### Results for films with (11-20) faces that contain carbon: work function and density of states near the Fermi level

The table lists the work function and density of states near the Fermi level of 9 films with (11-20) faces that contain carbon, as calculated with PBE in CP2K. The crystal structures had been relaxed with LDA before these calculations.

```
crystal          crystal structure   film  work function (eV)  DOS within 0.2 eV of the Fermi level (states/eV per atom)
Hf3TiC4(11-20)                R-3m  6.4 Å                 3.3                                                        0.2
YTaC2(11-20)                  R-3m  8.1 Å                 3.4                                                        0.3
HfTiC2(11-20)                 R-3m  9.4 Å                 3.6                                                        0.3
Ti2CN(11-20)                  R-3m  7.5 Å                 3.5                                                        0.4
TiTaNbC3(11-20)               P3m1  7.7 Å                 3.8                                                        0.4
NbW2CN2(11-20)               P-6m2  7.2 Å                 4.6                                                        0.5
TaNbC2(11-20)                P-6m2  7.3 Å                 4.1                                                        0.5
WMo2C3(11-20)                P-6m2  5.8 Å                 4.2                                                        0.5
VBC(11-20)                   P-6m2  5.5 Å                 5.0                                                        0.6
```

The work function ranges from 3.3 eV for Hf3TiC4(11-20) to 5.0 eV for VBC(11-20). In most cases, the crystals with a larger work function are also those with a higher density of states near the Fermi level.

One exception concerns HfTiC2(11-20) and Ti2CN(11-20). The work function is larger for HfTiC2(11-20) (3.6 eV) than for Ti2CN(11-20) (3.5 eV), while the density of states near the Fermi level of HfTiC2(11-20), at 0.3 states/eV per atom, is lower than that of Ti2CN(11-20), at 0.4 states/eV per atom. For the 4 crystals that contain titanium, the work function averages 3.5 eV. The other crystals average 4.3 eV.